# Crystals that contain tantalum: density, mean nearest-neighbour distance and formation energy from calculation

For 12 crystals that contain tantalum, the density, mean nearest-neighbour distance and formation energy were calculated with PW91 in GPAW 26.7.0, and the table gathers the results. The mean atomic mass column is read off the formula, not computed in the runs.

| crystal | density (g/cm³) | mean nearest-neighbour distance (Å) | formation energy (eV/atom) | mean atomic mass (u) |
|---|---|---|---|---|
| TaSiC2 (P6_3mc) | 7.75 | 1.9713 | 0.0620 | 58.3 |
| TaSiC2 (P3m1) | 7.78 | 1.9721 | -0.0308 | 58.3 |
| TaSiGeC (R3m) | 7.16 | 2.0717 | 0.2941 | 73.4 |
| TiTaC2 (P4/mmm) | 9.77 | 2.2011 | -0.8485 | 63.2 |
| TaMoC2 (P4/mmm) | 11.54 | 2.2084 | -0.2835 | 75.2 |
| TaNbN2 (Imm2) | 11.49 | 2.2231 | -1.1604 | 75.5 |
| HfTaC2 (P4/mmm) | 13.43 | 2.2740 | -0.8508 | 95.9 |
| TiTa2NbSi8 (Pmm2) | 6.69 | 2.5284 | -0.3399 | 60.6 |
| TaNbP2 (Imm2) | 8.72 | 2.5386 | -1.0025 | 84.0 |
| TaAl3 (I4/mmm) | 6.80 | 2.7300 | -0.3214 | 65.5 |
| TaNbSb2 (Imm2) | 10.04 | 2.8005 | -0.0667 | 129.3 |
| TaNbW2 (F-43m) | 15.72 | 2.8025 | -0.0710 | 160.4 |

Where the density is higher, the mean atomic mass is usually higher too. TaSiC2 (P3m1) and TaAl3 do not fit the pattern. The density of TaSiC2 (P3m1), 7.78 g/cm³, is higher than that of TaAl3, 6.80 g/cm³, but its mean atomic mass is lower: 58.3 u versus 65.5 u. Although its atoms are heavier, TaAl3 is less dense than TaSiC2 (P3m1). Its volume per atom of 15.983 Å³, against 12.435 Å³ for TaSiC2 (P3m1), accounts for this fully, since density is mean atomic mass over volume per atom. Of all the crystals listed, TaNbW2 has the highest density (15.72 g/cm³) and TiTa2NbSi8 the lowest density (6.69 g/cm³). Among the 4 crystals that contain silicon, the mean density is 7.35 g/cm³, compared with 10.94 g/cm³ among the others.